What you see in the table are the density and mean nearest-neighbour distance of 15 crystals of space group P2_1/m, calculated with SevenNet-l3i5 using SevenNet 0.13.0. The column with the mean atomic mass needs no calculation at all. You can read it off the formula.

| crystal | density (g/cm³) | mean atomic mass (u) | mean nearest-neighbour distance (Å) |
|---|---|---|---|
| PdPtSi2 | 9.688 | 89.4 | 2.444 |
| ZrHfCN | 9.877 | 73.9 | 2.297 |
| HfSnO4 | 8.364 | 60.2 | 2.061 |
| CoPdSi2 | 6.851 | 55.4 | 2.316 |
| CoNiSiGe | 7.102 | 54.6 | 2.301 |
| Ni2SiGe | 7.041 | 54.5 | 2.321 |
| SrTeO3 | 5.119 | 52.6 | 2.053 |
| MnWB4 | 8.942 | 47.0 | 1.884 |
| Al4CuRu | 4.708 | 45.4 | 2.524 |
| Zr2N2O | 5.745 | 45.3 | 2.105 |
| TaVO5 | 5.533 | 44.6 | 1.818 |
| ZrTi3Si4 | 4.583 | 43.4 | 2.513 |
| MgGe3O4 | 4.695 | 38.3 | 1.959 |
| YSc2N3 | 4.827 | 36.8 | 2.270 |
| NaLi2F3 | 2.581 | 15.6 | 2.059 |

If you scan the density column, the top value belongs to ZrHfCN with 9.877 g/cm³ and the bottom value to NaLi2F3 with 2.581 g/cm³. In general, a higher density comes with a higher mean atomic mass in this table, with some exceptions. One pair that breaks the pattern is MnWB4 and CoPdSi2. The density of MnWB4 is 8.942 g/cm³ and that of CoPdSi2 is 6.851 g/cm³, yet the mean atomic mass of MnWB4, 47.0 u, is lower than the 55.4 u of CoPdSi2. Why is CoPdSi2 less dense than MnWB4 when its atoms are heavier? They take up more room (13.42 Å³ per atom against 8.73 Å³), and density is mean atomic mass over volume per atom. That fully accounts for it.